We calculated the elastic constant C44, maximum zone-centre phonon frequency without LO shift, Young's modulus and longitudinal speed of sound of 11 crystals that contain iron with PET-OMat-S in UPET. The results are collected in the table below.

| crystal | C44 (GPa) | max. phonon at Γ, no LO shift (cm⁻¹) | Young's modulus (GPa) | longitudinal speed of sound (km/s) |
|---|---|---|---|---|
| FePdPt2 (P4/mmm) | 97 | 204 | 197.19 | 4.273 |
| Fe2Ni3Pt3 (P4mm) | 120 | 250 | 222.09 | 4.308 |
| FeCoNi2 (I-4m2) | 135 | 262 | 221.60 | 5.791 |
| FeNi2Pd (P4/mmm) | 118 | 253 | 215.36 | 5.437 |
| FeCo3Se8 (R-3) | 77 | 267 | 171.47 | 5.285 |
| FeCo8 (I4/mmm) | 129 | 249 | 223.48 | 5.718 |
| VFeP (half-Heusler) | 127 | 365 | 304.25 | 7.798 |
| FeCo2Ni (P4/mmm) | 132 | 275 | 214.12 | 5.690 |
| FeCuSbAs (P3m1) | 20 | 250 | 75.59 | 4.054 |
| MnFeCoSn (F-43m) | 108 | 248 | 185.16 | 5.323 |
| ZrInFeAu (P4mm) | 31 | 193 | 88.18 | 3.715 |

Crystals with a higher longitudinal speed of sound mostly have a higher maximum zone-centre phonon frequency without LO shift as well. This is a tendency, not a strict rule. The tendency does not hold for FeCo8 and FeCo3Se8. For FeCo8, the longitudinal speed of sound is 5.718 km/s and the maximum zone-centre phonon frequency without LO shift is 249 cm⁻¹. For FeCo3Se8, they are 5.285 km/s and 267 cm⁻¹. So FeCo8 has the higher longitudinal speed of sound but the lower maximum zone-centre phonon frequency without LO shift. VFeP has the highest maximum zone-centre phonon frequency without LO shift, 365 cm⁻¹. ZrInFeAu has the lowest, 193 cm⁻¹.